Maximum zone-centre phonon frequency without LO shift, Fermi velocity and minimum optical phonon frequency across a set of crystals that contain indium

We calculated the maximum zone-centre phonon frequency without LO shift, Fermi velocity and minimum optical phonon frequency of 14 crystals that contain indium with PBEsol, using the unnamed code. The results are shown in the table below. The mean atomic mass in the table comes from the formula of each crystal, not from the calculations.

```
crystal                mean atomic mass (u)  max. phonon at Γ, no LO shift (cm⁻¹)  mean Fermi velocity (×10⁵ m/s)  min. optical phonon at Γ (cm⁻¹)
In3Sn (C2/m)                         115.79                                   111                          10.394                            17.89
TiIn2Ag (P3m1)                        96.34                                   224                           2.668                            25.70
GaInSb2 (Cm)                         107.02                                   146                           9.069                            41.88
AlInBi2 (R-3m)                       139.94                                   186                           8.695                            55.19
InAu2Sn (P3m1)                       156.87                                   138                          10.019                            66.28
InAu2Pd (P4/mmm)                     153.79                                   163                           6.830                            74.25
InAg (WC type)                       111.34                                   159                          11.629                            77.38
InAgAu2 (F-43m)                      154.16                                   135                          13.103                            92.26
InRu2W (Heusler)                     125.20                                   209                           2.142                            92.66
In2Ag (antifluorite)                 112.50                                   132                          12.557                           106.77
InPd (WC type)                       110.62                                   201                           7.537                           120.45
InNiSb (half-Heusler)                 98.42                                   163                           7.487                           142.86
In2Ir (antifluorite)                 140.62                                   150                           8.246                           146.16
LiIn2Ru (Heusler)                     84.41                                   346                           6.457                           147.10
```

The crystal with the highest Fermi velocity is InAgAu2 (13.103 ×10⁵ m/s), and the one with the lowest Fermi velocity is InRu2W (2.142 ×10⁵ m/s). As a rule, crystals with a higher Fermi velocity have a lower maximum zone-centre phonon frequency without LO shift, though the rule does not hold in every case. We can see an exception when we compare InAg with GaInSb2. InAg has the higher Fermi velocity (11.629 ×10⁵ m/s against 9.069 ×10⁵ m/s), and yet its maximum zone-centre phonon frequency without LO shift of 159 cm⁻¹ is higher than the 146 cm⁻¹ of GaInSb2.